Films with (0001) faces: surface energy and mean nearest-neighbour distance

Using MACE-MPA-0 in MACE 0.3.16, the surface energy and mean nearest-neighbour distance were calculated for 19 films with (0001) faces, and the results are tabulated below.

```
crystal        crystal structure    film  surface energy (J/m²)  mean nearest-neighbour distance (Å)
Ru(0001)                     hcp  12.9 Å                  2.678                                2.627
Fe3Ni2(0001)                R-3m  12.3 Å                  2.581                                2.399
Fe2Ni(0001)                P-3m1  12.3 Å                  2.571                                2.396
SiO2(0001)                P3_121  12.7 Å                  2.188                                1.607
Mn3Ir(0001)             P6_3/mmc   4.0 Å                  2.078                                2.556
NbC(0001)               P6_3/mmc  11.1 Å                  2.007                                2.131
CrSi2(0001)               P6_222   6.4 Å                  1.667                                2.447
Y2O3(0001)                  R-3c  10.1 Å                  1.379                                2.186
GaInO3(0001)                 R-3   4.8 Å                  1.258                                2.010
In2O3(0001)                 R-3c  14.6 Å                  1.145                                2.118
LuAl3(0001)             P6_3/mmc   6.9 Å                  1.114                                2.845
Pr2O3(0001)                P-3m1   6.0 Å                  0.812                                2.424
Gd(0001)                     hcp   8.7 Å                  0.802                                3.550
LiZn3(0001)             P6_3/mmc   8.6 Å                  0.724                                2.741
ZnAg3(0001)             P6_3/mmc   4.6 Å                  0.673                                2.890
Li5Sn2(0001)                R-3m   6.6 Å                  0.641                                2.739
CdSnO3(0001)                 R-3  15.0 Å                  0.626                                2.110
Nb3Te4(0001)              P6_3/m   5.5 Å                  0.624                                2.715
Sr3MnN3(0001)             P6_3/m   7.8 Å                  0.537                                2.128
```

Sorting by surface energy does not bring the mean nearest-neighbour distance into any clear order. Of all the entries, Gd(0001) has the largest mean nearest-neighbour distance, at 3.550 Å. The smallest mean nearest-neighbour distance, 1.607 Å, is found for SiO2(0001).